The net spin moment per atom and band gap of crystals of three elements

The net spin moment per atom and band gap of 6 crystals of three elements were computed with TASK. GPAW was used for all runs, and the table shows the results. The crystal structures were relaxed beforehand with another method, r2SCAN.

<table>
<tr><th>crystal</th><th>net moment per atom (μB)</th><th>band gap (eV)</th></tr>
<tr><td>Cs2MnTe2 (Ibam)</td><td>1.0</td><td>2.870</td></tr>
<tr><td>Rb2VF6 (Fm-3m)</td><td>0.1</td><td>0.000</td></tr>
<tr><td>BaMnO3 (P6_3/mmc)</td><td>0.6</td><td>1.739</td></tr>
<tr><td>NiSnO3 (R-3)</td><td>0.0</td><td>2.186</td></tr>
<tr><td>MnSnO3 (R-3)</td><td>0.0</td><td>1.890</td></tr>
<tr><td>KCrS2 (R-3m)</td><td>0.8</td><td>1.677</td></tr>
</table>

The largest band gap belongs to Cs2MnTe2, at 2.870 eV. The smallest belongs to Rb2VF6, at 0.000 eV. Here the net spin moment per atom and the band gap seem unrelated. Neither tracks the other in a clear way. The mean band gap is 2.166 eV for the 3 crystals that contain manganese, and 1.288 eV for the others.